## Electron affinity and energy above the bulk of single layers

The table lists the electron affinity and energy above the bulk of 8 single layers. We calculate all values with r2SCAN+D3(BJ)-ATM in the unnamed plane-wave code.

| crystal | electron affinity (eV) | energy above the bulk (J/m²) |
|---|---|---|
| NbBr2O | 4.82 | 0.197 |
| V2Pd3S8 | 5.16 | 0.399 |
| GaS | 3.65 | 0.214 |
| CdMoTeO6 | 4.68 | 0.481 |
| MoS2 | 4.38 | 0.309 |
| ZrHfS4 | 5.21 | 0.262 |
| GeSbTe3 | 4.09 | 0.252 |
| ZrS3 | 4.79 | 0.291 |

The energy above the bulk ranges from 0.197 J/m² for NbBr2O up to 0.481 J/m² for CdMoTeO6. For this set of crystals, knowing the energy above the bulk tells us little about the electron affinity.